Calculated surface energy, minimum direct gap, ionisation energy and electron affinity of films that contain magnesium

The table below lists the surface energy, minimum direct gap, ionisation energy and electron affinity of 17 films that contain magnesium, calculated with HSE06 in VASP 6.6.1.

| crystal | crystal structure | film | surface energy (J/m²) | minimum direct gap (eV) | ionisation energy (eV) | electron affinity (eV) |
|---|---|---|---|---|---|---|
| Mg2C(111) | antifluorite | 12.5 Å | 0.96 | 1.4 | 3.248 | 1.867 |
| Mg3N2(11-20) | R-3c | 10.8 Å | 1.67 | 1.4 | 3.292 | 1.930 |
| Sr2MgSb2(100) | Cmc2_1 | 9.5 Å | 0.76 | 1.1 | 3.929 | 2.862 |
| Mg3BN3(110) | P4/mmm | 8.7 Å | 0.76 | 2.0 | 4.377 | 2.771 |
| MgSnPbSe3(11-20) | P3m1 | 6.2 Å | 0.43 | 1.1 | 4.865 | 3.916 |
| MgZn2P2(11-20) | P-3m1 | 7.8 Å | 0.81 | 1.6 | 5.003 | 3.384 |
| Mg6Se5S(010) | C2/m | 11.5 Å | 0.72 | 2.1 | 5.592 | 3.450 |
| Mg2SbN3(100) | Cmc2_1 | 10.3 Å | 1.35 | 2.8 | 5.613 | 2.858 |
| MgHgTe2(110) | I-42d | 6.8 Å | 0.25 | 2.2 | 5.776 | 3.529 |
| Mg2CdHgTe4(11-20) | P3m1 | 4.6 Å | 0.20 | 3.0 | 6.063 | 3.061 |
| Mg2ZnCdO4(11-20) | P3m1 | 8.3 Å | 1.03 | 2.9 | 6.343 | 3.448 |
| Mg2ZnCdSe4(100) | I-42m | 14.8 Å | 1.07 | 1.5 | 6.660 | 5.154 |
| Mg2CdSeS2(100) | Cmc2_1 | 18.5 Å | 0.54 | 3.5 | 6.790 | 3.275 |
| Mg2AlAgS4(100) | I-42m | 14.2 Å | 0.86 | 2.7 | 6.941 | 4.425 |
| MgS(11-20) | wurtzite | 14.1 Å | 0.59 | 4.5 | 7.182 | 2.655 |
| MgTiO3(11-20) | R3c | 5.1 Å | 1.29 | 5.0 | 7.700 | 2.660 |
| MgNiO3(0001) | R-3 | 9.0 Å | 0.80 | 3.2 | 9.064 | 5.843 |

As a rule, the higher the ionisation energy, the larger the minimum direct gap, though not without exceptions. One pair that goes against it is Mg2ZnCdSe4(100) (ionisation energy 6.660 eV, minimum direct gap 1.5 eV) and Mg2SbN3(100) (ionisation energy 5.613 eV, minimum direct gap 2.8 eV). Mg2ZnCdSe4(100) has the higher ionisation energy, yet its minimum direct gap is smaller.

The ionisation energy ranges from 3.248 eV for Mg2C(111) up to 9.064 eV for MgNiO3(0001). Averaged over the 3 crystals that contain oxygen, the ionisation energy is 7.702 eV. The remaining crystals average 5.381 eV. With 6.660 eV and 6.790 eV, Mg2ZnCdSe4(100) and Mg2CdSeS2(100) are close in ionisation energy, yet their minimum direct gap is quite different, 1.5 eV and 3.5 eV.